Substitution energy, change in volume per atom and distance to the site's neighbours of silicon-doped crystals

This table gives 11 silicon-doped crystals and their substitution energy, change in volume per atom and distance to the site's neighbours. All values come from SevenNet-l3i5 calculations run in SevenNet 0.13.0.

| crystal | crystal structure | defect | substitution energy (eV) | change in volume (%) | mean distance to neighbours (Å) |
|---|---|---|---|---|---|
| C | diamond | Si-doped, cell of 54 atoms | 5.0 | 2.30 | 1.71 |
| AlF3 | Cmcm | Si-doped, cell of 24 atoms | 4.3 | -2.21 | 1.75 |
| ZrHfO4 | P-4m2 | Si-doped, cell of 24 atoms | 2.5 | -3.21 | 1.71 |
| GaInAsP | R3m | Si-doped, cell of 28 atoms | 1.3 | 0.79 | 2.53 |
| ZnSnP2 | P-4m2 | Si-doped, cell of 32 atoms | 1.1 | 0.48 | 2.50 |
| AlGa2Sb3 | P3m1 | Si-doped, cell of 24 atoms | 0.8 | -0.47 | 2.62 |
| Ga7Te10 | R32 | Si-doped, cell of 34 atoms | 0.8 | -0.42 | 2.60 |
| AlCu | WC type | Si-doped, cell of 36 atoms | 0.5 | -0.42 | 2.66 |
| AlGaInAs3 | P3m1 | Si-doped, cell of 24 atoms | 0.4 | -2.58 | 2.41 |
| Th2GaH4 | I4/mcm | Si-doped, cell of 42 atoms | -0.2 | -0.44 | 3.16 |
| Nb3Ga | Pm-3n | Si-doped, cell of 32 atoms | -0.8 | -0.47 | 2.86 |

Crystals with a larger distance to the site's neighbours mostly have a lower substitution energy. Compare Si-doped AlGa2Sb3 and Si-doped AlGaInAs3. The distance to the site's neighbours is 2.62 Å for Si-doped AlGa2Sb3 and 2.41 Å for Si-doped AlGaInAs3. The substitution energy is 0.8 eV for Si-doped AlGa2Sb3 and 0.4 eV for Si-doped AlGaInAs3. So Si-doped AlGa2Sb3 has the larger distance to the site's neighbours but the higher substitution energy. The 6 crystals that contain gallium have a mean distance to the site's neighbours of 2.70 Å. The others have a mean of 2.07 Å.

The energies refer to neutral defects, with atoms exchanged with the pure elements.